# Results for crystals of space group Cmcm that contain iodine: volume per atom and lattice parameter b

Runs with MACE-MPA-0 in MACE give the volume per atom and lattice parameter b of 8 crystals of space group Cmcm that contain iodine shown below.

```
crystal,volume per atom (Å³),b (Å)
SrBiIO2,24.18,13.7858
AgPbI3,37.55,14.5876
InPbI3,43.33,15.3177
TlPbI3,43.79,15.4261
CsCaI3,46.06,16.1286
CsSnI3,47.68,16.1973
CsPbI3,48.88,16.1037
CsBaI3,54.98,16.6180
```

Of all entries, CsBaI3 has the largest lattice parameter b, 16.6180 Å, and SrBiIO2 the smallest, 13.7858 Å. A larger lattice parameter b mostly goes with a larger volume per atom. Exceptions exist, among them CsCaI3 and CsPbI3. The lattice parameter b of CsCaI3 is larger (16.1286 Å versus 16.1037 Å), while its volume per atom is smaller (46.06 Å³ versus 48.88 Å³). The mean lattice parameter b is 16.2619 Å for the 4 crystals that contain caesium and 14.7793 Å for all others.